This table covers 12 crystals that contain platinum. The minimum optical phonon frequency, elastic constant C33 and elastic constant C44 shown for each were calculated with MACE-MPA-0, with MACE 0.3.16 as the code.

| crystal | structure | min. optical phonon at Γ (cm⁻¹) | C33 (GPa) | C44 (GPa) |
|---|---|---|---|---|
| CoNi2PtRu4 | P4/mmm | 103.8 | 396 | 174.7 |
| FePt2Mo | P4/mmm | 86.9 | 412 | 139.6 |
| CoNi2Pt | P4mm | 106.4 | 290 | 128.7 |
| Fe2Co2NiPt | P4mm | 98.5 | 250 | 128.5 |
| Fe2NiPt | P4mm | 42.3 | 324 | 114.2 |
| Al4Pt3Rh | R3 | 86.5 | 288 | 81.4 |
| NbPt3 | P6_3/mmc | 69.0 | 415 | 79.7 |
| Pt4SiGe3 | R3 | 37.3 | 168 | 40.7 |
| LiMgPt4 | P-6 | 63.7 | 229 | 32.0 |
| Sc2PtSnO6 | P-6m2 | -197.9 | 174 | 24.2 |
| PtSnPbC | P3m1 | 14.6 | 155 | 7.6 |
| Zn4CdAu2Pt | R-3m | 13.1 | 141 | 2.8 |

- Broadly speaking, the crystals whose elastic constant C44 is higher are also the ones whose minimum optical phonon frequency is higher.
- One exception is Fe2NiPt compared with NbPt3: Fe2NiPt has the higher elastic constant C44 of the two (114.2 GPa against 79.7 GPa), yet its minimum optical phonon frequency is lower (42.3 cm⁻¹ against 69.0 cm⁻¹).
- Looking at the minimum optical phonon frequency, CoNi2Pt comes out on top with 106.4 cm⁻¹, and Sc2PtSnO6 comes last with -197.9 cm⁻¹.

A negative entry in the phonon frequencies above marks an imaginary frequency. Where one appears, the structure is not stable as given.